### On the mean nearest-neighbour distance, surface energy and band gap of films that contain arsenic

Calculations with PBEsol in VASP 6.6.1 yield the mean nearest-neighbour distance, surface energy and band gap for 10 films that contain arsenic. These values make up the table.

| crystal | crystal structure | film | mean nearest-neighbour distance (Å) | surface energy (J/m²) | band gap (eV) |
|---|---|---|---|---|---|
| Ir2SbAsS2(001) | P2_1 | 17.7 Å | 2.376 | 1.40 | 0.42 |
| IrAs2(001) | P2_1/c | 5.7 Å | 2.366 | 1.27 | 0.00 |
| Ca3Ag3AsP2(10-10) | P-62m | 12.1 Å | 2.683 | 1.07 | 0.00 |
| Al3Ga2AsP4(11-20) | R3m | 3.9 Å | 2.304 | 0.73 | 1.93 |
| ZrAs(11-20) | P6_3/mmc | 7.6 Å | 2.612 | 1.59 | 0.00 |
| NbAs2(110) | I4/mmm | 12.0 Å | 2.653 | 0.95 | 0.00 |
| AlGaInAs3(11-20) | P3m1 | 4.1 Å | 2.439 | 0.53 | 1.65 |
| In5As2P3(100) | I-4m2 | 8.4 Å | 2.546 | 0.61 | 1.05 |
| MoAs(11-20) | P6_3/mmc | 8.3 Å | 2.423 | 1.91 | 0.00 |
| PbSbAsO6(11-20) | P312 | 10.3 Å | 1.912 | 0.88 | 2.48 |

Crystals with a larger band gap tend to have a lower surface energy. Compare Ir2SbAsS2(001) with NbAs2(110). The band gap is 0.42 eV for Ir2SbAsS2(001) and 0.00 eV for NbAs2(110). The surface energy, however, is 1.40 J/m² for Ir2SbAsS2(001) and 0.95 J/m² for NbAs2(110), so it is higher for Ir2SbAsS2(001). Of all crystals in the table, MoAs(11-20) has the highest surface energy, at 1.91 J/m². The lowest surface energy belongs to AlGaInAs3(11-20), at 0.53 J/m².